# Crystals that contain zinc and their calculated Young's modulus, bulk modulus and maximum zone-centre phonon frequency without LO shift

The following table holds calculated values. It gives the Young's modulus, bulk modulus and maximum zone-centre phonon frequency without LO shift for 9 crystals that contain zinc. The calculations used PET-MAD-S 1.6 in UPET. The mean atomic mass is fixed by the composition. It was not calculated.

\begin{tabular}{lrrrrr}
\hline
crystal & structure & mean atomic mass (u) & Young's modulus (GPa) & bulk modulus (GPa) & max. phonon at Γ, no LO shift (cm⁻¹) \\
\hline
Zn2CdTe2Se & P3m1 & 96.22 & 51.75 & 45 & 213 \\
Zn5SeS4 & R3m & 53.41 & 86.62 & 72 & 332 \\
Zn2TeSe & R-3m & 84.33 & 87.57 & 68 & 166 \\
Zn6As3P & R-3m & 64.80 & 79.69 & 70 & 278 \\
Zn2Al3 & Immm & 42.34 & 77.18 & 67 & 293 \\
ZnSnBi2 & R3m & 150.51 & 44.18 & 37 & 178 \\
ZnSnAs2 & I-42d & 83.48 & 82.44 & 58 & 236 \\
Zn3Hg3Te4Se2 & P3m1 & 122.19 & 46.68 & 45 & 212 \\
Ba2ZnWS6 & Fm-3m & 71.62 & 78.11 & 74 & 460 \\
\hline
\end{tabular}

The Young's modulus ranges from 44.18 GPa for ZnSnBi2 to 87.57 GPa for Zn2TeSe. The table shows a tendency. The bulk modulus mostly grows with the Young's modulus. Compare Zn2TeSe with Ba2ZnWS6. The Young's modulus is higher for Zn2TeSe (87.57 GPa against 78.11 GPa). The bulk modulus is lower for Zn2TeSe (68 GPa against 74 GPa). This runs against the tendency. These results say nothing about whether each crystal can be made. Some are known only from calculations.